Calculated density of states near the Fermi level, density and mean nearest-neighbour distance, crystals of space group Cm

The table lists density of states near the Fermi level, density and mean nearest-neighbour distance for 12 crystals of space group Cm. We compute all values with r2SCAN+D3(BJ) in VASP.

| crystal | DOS within 0.2 eV of the Fermi level (states/eV per atom) | density (g/cm³) | mean nearest-neighbour distance (Å) |
|---|---|---|---|
| ZrPt2Te3Se3 | 0.17 | 8.06 | 2.5942 |
| HfWSe4 | 0.45 | 8.40 | 2.5711 |
| NbWSe4 | 0.45 | 7.78 | 2.5423 |
| Pt3TeSe4S | 0.13 | 9.14 | 2.4918 |
| NbMoS4 | 0.46 | 4.76 | 2.4180 |
| NbWS4 | 0.39 | 6.06 | 2.4164 |
| TiMoS4 | 0.55 | 4.14 | 2.4004 |
| TaNbPdS6 | 0.12 | 5.48 | 2.3975 |
| ReW2S6 | 0.50 | 7.70 | 2.3927 |
| ReMoS4 | 0.47 | 6.41 | 2.3811 |
| VWMoS6 | 0.34 | 5.53 | 2.3682 |
| GaB3P2N2 | 0.15 | 3.27 | 1.6302 |

The density is highest for Pt3TeSe4S (9.14 g/cm³) and lowest for GaB3P2N2 (3.27 g/cm³). We see a general tendency for a higher density to go with a larger mean nearest-neighbour distance. Not every pair follows the pattern. For ReW2S6 and NbMoS4, the densities are 7.70 g/cm³ and 4.76 g/cm³, so ReW2S6 has the higher density, yet the mean nearest-neighbour distances are 2.3927 Å and 2.4180 Å, and the mean nearest-neighbour distance of ReW2S6 is the smaller one. These results do not settle whether all the crystals can be made. A few of them exist only on paper.